Each row of the table is one of 10 crystals that contain oxygen. The columns give effective hole mass and formation energy, calculated with PBEsol and the program SIESTA.

```json
[
  {"crystal": "ZrHf3O8 (P-1)", "hole mass (mₑ)": 2.40, "formation energy (eV/atom)": -3.678},
  {"crystal": "WO3 (P4/ncc)", "hole mass (mₑ)": 1.74, "formation energy (eV/atom)": -2.251},
  {"crystal": "V2CdHgO7 (C2)", "hole mass (mₑ)": 1.69, "formation energy (eV/atom)": -1.932},
  {"crystal": "HfSiGeSnO8 (P-1)", "hole mass (mₑ)": 1.55, "formation energy (eV/atom)": -2.322},
  {"crystal": "KLaZr2O6 (Amm2)", "hole mass (mₑ)": 1.37, "formation energy (eV/atom)": -3.457},
  {"crystal": "KLaHf2O6 (I-42m)", "hole mass (mₑ)": 1.24, "formation energy (eV/atom)": -3.417},
  {"crystal": "Ba2SrZr2SnO9 (Cmmm)", "hole mass (mₑ)": 1.15, "formation energy (eV/atom)": -3.205},
  {"crystal": "Zr3GeO8 (R-3m)", "hole mass (mₑ)": 1.04, "formation energy (eV/atom)": -2.922},
  {"crystal": "LaAlPbO4 (I4mm)", "hole mass (mₑ)": 0.62, "formation energy (eV/atom)": -2.738},
  {"crystal": "ZrTiSn2O6 (P4/mmm)", "hole mass (mₑ)": 0.34, "formation energy (eV/atom)": -2.509}
]
```

We look for a trend between the formation energy and the effective hole mass. This table shows none. Of the crystals in the table, 5 contain zirconium. Their average formation energy is -3.154 eV/atom. For the remaining crystals the average is -2.532 eV/atom.